For 10 sulfur-doped crystals, the table gives the distance to the site's neighbours and gap between filled and empty levels as calculated with PBEsol in the unnamed code.

```
crystal	crystal structure	defect	mean distance to neighbours (Å)	gap between filled and empty levels (eV)
SrSiO3	C2/c	S-doped, cell of 30 atoms	2.0410	4.120
BeTe	zinc blende	S-doped, cell of 54 atoms	2.1866	1.811
MgAl2O4	Cmcm	S-doped, cell of 70 atoms	2.2020	3.739
NiBr2	–	S-doped, sheet, cell of 36 atoms	2.2382	0.000
SrCuSeF	P4/nmm	S-doped, cell of 32 atoms	2.3597	1.338
Zn5CdTe6	Cm	S-doped, cell of 24 atoms	2.4030	0.785
InCuTe2	I-42d	S-doped, cell of 32 atoms	2.4191	0.025
Ga2AsP	Pm	S-doped, cell of 24 atoms	2.4577	0.000
TaNbP2	Imm2	S-doped, cell of 36 atoms	2.5134	0.000
LiCl	Immm	S-doped, +1.5% biaxial strain in the (110) plane, cell of 54 atoms	2.5566	0.244
```

At the top of the range for distance to the site's neighbours stands S-doped LiCl with 2.5566 Å. At the bottom stands S-doped SrSiO3 with 2.0410 Å. As a rule, where the gap between filled and empty levels is larger, the distance to the site's neighbours is smaller. One departure is seen for S-doped LiCl, whose gap between filled and empty levels of 0.244 eV is larger than the 0.000 eV of S-doped NiBr2, while its distance to the site's neighbours of 2.5566 Å is larger than the 2.2382 Å of S-doped NiBr2.